Films that contain germanium compared by band gap and ionisation energy

This table covers 10 films that contain germanium. For each, it gives the band gap and ionisation energy, calculated with PBEsol in SIESTA.

| crystal | crystal structure | film | band gap (eV) | ionisation energy (eV) |
|---|---|---|---|---|
| SiGe3(11-20) | P3m1 | 5.9 Å, H-capped | 2.07 | 4.949 |
| ZnGeO3(11-20) | R-3 | 7.5 Å | 2.01 | 7.218 |
| GeSn(110) | zinc blende | 10.8 Å, H-capped | 0.60 | 4.351 |
| Si2Ge3Sn(100) | I-4m2 | 6.1 Å, H-capped | 1.08 | 4.401 |
| SiGe2Sn(110) | I-42d | 8.2 Å, H-capped | 1.18 | 4.492 |
| SiGeSn(001) | C2/m | 10.7 Å, H-capped | 0.25 | 4.138 |
| SiGeO4(010) | Cmmm | 6.1 Å | 2.42 | 8.007 |
| Ge2SiN4(010) | P2_1/m | 4.5 Å | 0.50 | 5.922 |
| Ge3N4(0001) | P6_3/m | 6.2 Å | 1.21 | 6.046 |
| Si2GeN4(010) | P2_1/m | 7.4 Å | 0.99 | 5.758 |

The highest ionisation energy in the table belongs to SiGeO4(010) (8.007 eV). The lowest ionisation energy belongs to SiGeSn(001) (4.138 eV). A trend links the two properties. When the band gap is larger, the ionisation energy is usually higher as well.

Compare Si2Ge3Sn(100) with Ge2SiN4(010). The band gap of Si2Ge3Sn(100) is larger, at 1.08 eV against 0.50 eV. But its ionisation energy is lower, at 4.401 eV against 5.922 eV. Likewise, SiGe3(11-20) has a larger band gap than Ge3N4(0001) (2.07 eV vs. 1.21 eV) but a lower ionisation energy (4.949 eV vs. 6.046 eV). The mean ionisation energy is 4.345 eV among the 4 crystals that contain tin and 6.317 eV among the remaining ones.